### Table of work function and density of states near the Fermi level for films with (100) faces

The table lists the work function and density of states near the Fermi level of 8 films with (100) faces. All values were calculated with PBE in CP2K.

```
crystal          crystal structure                    film  work function (eV)  DOS within 0.2 eV of the Fermi level (states/eV per atom)
Y3CuAu(100)                      –  8 Å, Cu at the surface               3.352                                                        1.2
Ti3Ta2NbC6(100)               C2/m                  14.0 Å               3.997                                                        0.4
W2SO3(100)                       –  10 Å, S at the surface               4.723                                                        0.3
VWSi4(100)                    C2/m                   7.9 Å               4.380                                                        0.8
Y3AuPt(100)                      –  8 Å, Pt at the surface               3.379                                                        1.0
NbW(100)                      Cmme                   9.7 Å               3.822                                                        1.2
LaScTe(100)                 P4/nmm                  11.1 Å               2.995                                                        1.1
RuMoN2(100)                   Pnnm                   7.4 Å               4.822                                                        0.5
```

The density of states near the Fermi level and the work function tend to move in opposite directions. This holds for most entries. Compare NbW(100) with LaScTe(100). NbW(100) has the higher density of states near the Fermi level of the two, 1.2 states/eV per atom against 1.1 states/eV per atom. Its work function is still larger, 3.822 eV against 2.995 eV. This pair is an exception.